For 12 crystals of space group Amm2, we calculated the formation energies with PBE in GPAW, and the results are listed in the table. The mean atomic mass in the table is not a calculated result. It follows directly from the chemical formula.

\begin{tabular}{lrr}
\hline
crystal & formation energy (eV/atom) & mean atomic mass (u) \\
\hline
Ta2WMo3 & -0.0796 & 139 \\
NiWSi & -0.2465 & 90 \\
Ca2ZnPt & -0.6342 & 85 \\
Al5CoNiPt2Ru & -0.7695 & 74 \\
SiGe7 & 0.0103 & 67 \\
ZrHf2SnO8 & -2.9268 & 58 \\
BaCaLi2Zn2 & -0.0972 & 54 \\
K4BiAsO5 & -1.3413 & 47 \\
Mg4SiGe3 & 0.0102 & 43 \\
Zr3TiO8 & -3.2615 & 37 \\
Ga3AlN4 & -0.6222 & 37 \\
Al12SbAsP10 & -0.5645 & 35 \\
\hline
\end{tabular}

If you look for a link between mean atomic mass and formation energy in these data, you will not find a clear one. If we sort the table by formation energy, SiGe7 comes out on top with 0.0103 eV/atom and Zr3TiO8 at the bottom with -3.2615 eV/atom. Among the crystals that contain oxygen, of which there are 3, the formation energy averages -2.5099 eV/atom. The rest of the table averages -0.3326 eV/atom.